Calculated maximum atomic spin moment and density of states near the Fermi level of point defects in crystals that contain cobalt

Using GPAW 26.7.0 with r2SCAN, we obtained the maximum atomic spin moment and density of states near the Fermi level of 8 point defects in crystals that contain cobalt, listed below. Structural relaxation was done separately, with PBEsol.

| crystal | crystal structure | defect | max. spin moment of an atom (μB) | DOS within 0.4 eV of the Fermi level (states/eV per atom) |
|---|---|---|---|---|
| GaCo | CsCl type | Sn-doped, cell of 32 atoms | 0.721 | 0.48 |
| Al5Co2NiCu2 | P4mm | 20% Si | 0.780 | 0.27 |
| Al4CoCu2Ir | P4mm | 25% Ge | 0.795 | 0.34 |
| GaCo3 | P6_3/mmc | Ge-doped, cell of 24 atoms | 1.689 | 1.06 |
| Co3Ru | P6_3/mmc | Ir-doped, cell of 24 atoms | 1.765 | 1.06 |
| CoPt | P4/mmm | 6.25% Ir | 2.142 | 0.83 |
| AlCo | P-3m1 | 16.7% Sn | 2.146 | 0.71 |
| TaCo4W | P-6m2 | 12.5% Fe | 2.479 | 1.14 |

The maximum atomic spin moment and the density of states near the Fermi level broadly rise together: where the maximum atomic spin moment is larger, the density of states near the Fermi level is mostly higher. For AlCo with 16.7% Sn and Ge-doped GaCo3 the pattern is reversed: AlCo with 16.7% Sn leads in maximum atomic spin moment (2.146 μB against 1.689 μB), yet its density of states near the Fermi level is lower (0.71 states/eV per atom against 1.06 states/eV per atom).